### Mean nearest-neighbour distances of crystals that contain silicon

Given below are mean nearest-neighbour distances of 13 crystals that contain silicon, as calculated with r2SCAN using VASP 6.6.1. The mean atomic mass is not a calculated result. It follows from the formula.

| crystal | structure | mean atomic mass (u) | mean nearest-neighbour distance (Å) |
|---|---|---|---|
| BeSiN2 | I-42d | 16 | 1.7492 |
| NbSiGeO6 | P2 | 32 | 1.6871 |
| Be2SiGeAsP3 | P1 | 36 | 2.2105 |
| HfTiMo2Si8 | Pm | 54 | 2.4898 |
| ZrNbSiC | R3m | 56 | 2.3605 |
| TiTaSi4 | P2/c | 57 | 2.5334 |
| CoNi4Pt2RuSi8 | Cm | 63 | 2.3161 |
| LaAlSi | I4_1md | 65 | 2.7136 |
| W3MoSi7Ge | Amm2 | 76 | 2.5901 |
| W3MoSi6Ge2 | Pm | 80 | 2.5911 |
| Ta2V3Si | P6_3/mmc | 90 | 2.5869 |
| ZrHfSiGe | Pmmm | 93 | 2.7202 |
| PtSi | rock salt | 112 | 2.5103 |

A higher mean atomic mass mostly goes with a larger mean nearest-neighbour distance here. Against this trend, the mean nearest-neighbour distance of PtSi (2.5103 Å) is smaller than that of LaAlSi (2.7136 Å), even though the mean atomic mass of PtSi (112 u) is higher than that of LaAlSi (65 u). ZrHfSiGe has the largest mean nearest-neighbour distance in the table, at 2.7202 Å. NbSiGeO6 has the smallest, at 1.6871 Å.